Calculated bulk modulus and formation energy for crystals of space group Imm2

Below are bulk modulus and formation energy for 11 crystals of space group Imm2. All numbers come from PBE calculations run in VASP.

```
crystal      bulk modulus (GPa)  formation energy (eV/atom)
MgZn4Te4Se                   43                     −0.5706
ZnCdHgTe3                    37                     −0.3465
Ga2InAs2P                    61                     −0.3165
Ga2In3As4P                   55                     −0.2626
Ga2InN3                     151                     −0.2466
Al3Ga2Sb4As                  50                     −0.1927
Ga5Sb4As                     47                     −0.1878
AlGa2Sb3                     46                     −0.1603
Al4InSb5                     47                     −0.1535
AlGaInSb3                    41                     −0.1359
Al2GaIn2Sb5                  42                     −0.1354
```

No clear relation between formation energy and bulk modulus shows up in this table. Of all entries, Al2GaIn2Sb5 has the highest formation energy (−0.1354 eV/atom) and MgZn4Te4Se the lowest (−0.5706 eV/atom).

Calculations of this kind do not show whether all of these crystals can be made. Some exist only on paper.